**Crystals of two elements: mean nearest-neighbour distance and minimum optical phonon frequency**

This section looks at 12 crystals of two elements. For each of them, the mean nearest-neighbour distance and minimum optical phonon frequency were calculated with MACE-MPA-0, using MACE 0.3.16.

| crystal | structure | mean nearest-neighbour distance (Å) | min. optical phonon at Γ (cm⁻¹) |
|---|---|---|---|
| ThAl2 | P6/mmm | 2.794 | 143 |
| Ni3Si | Cu3Au type | 2.479 | 166 |
| V2O5 | Cmmm | 1.843 | -391 |
| PdTe2 | Pa-3 | 2.771 | 42 |
| NiCu4 | R-3m | 2.535 | 67 |
| Ti7V | P-6m2 | 2.806 | -41 |
| Al2Co | CdI2 type | 2.435 | 157 |
| HfNb | C2/m | 2.856 | 67 |
| Li2Se | antifluorite | 2.620 | 274 |
| AlRh2 | I4/mmm | 2.551 | 107 |
| FeP2 | Pnnm | 2.217 | 206 |
| Hf2Ag | I4/mmm | 3.007 | 105 |

Knowing the mean nearest-neighbour distance of a crystal here does not say much about its minimum optical phonon frequency. Among these crystals, the mean nearest-neighbour distance is largest for Hf2Ag (3.007 Å) and smallest for V2O5 (1.843 Å). The table uses negative numbers to mark imaginary phonon frequencies. When such a frequency appears, the structure cannot be stable in this form.